Calculated change in volume per atom and maximum gap near the Fermi level of silicon-doped crystals

The table below lists the change in volume per atom and maximum gap near the Fermi level of 9 silicon-doped crystals, all calculated with HSE06 in the unnamed plane-wave code.

```
crystal      crystal structure                      defect  change in volume (%)  max. gap near the Fermi level (eV)
InSb                  wurtzite  Si-doped, cell of 36 atoms                  −1.4                               0.345
In4CuAg3Te8                P-4  Si-doped, cell of 32 atoms                  −0.9                               0.672
In3AgP2Te2               P-4m2  Si-doped, cell of 32 atoms                   0.2                               0.699
In2O3                     R-3c  Si-doped, cell of 30 atoms                  12.6                               0.833
Al4In3As7                  R3m  Si-doped, cell of 42 atoms                   0.1                               1.376
Cu2ZnSnS4                I-42m  Si-doped, cell of 32 atoms                  −2.4                               1.485
CdGeP2                   I-42d  Si-doped, cell of 40 atoms                  −0.6                               1.772
ZnS                        R3m  Si-doped, cell of 30 atoms                   0.7                               1.860
ZnGeO3                     R3c  Si-doped, cell of 40 atoms                  −1.4                               3.893
```

As far as this table shows, the maximum gap near the Fermi level cannot be told from the change in volume per atom. Si-doped ZnGeO3 has the largest maximum gap near the Fermi level in the table, 3.893 eV, and Si-doped InSb the smallest maximum gap near the Fermi level, 0.345 eV.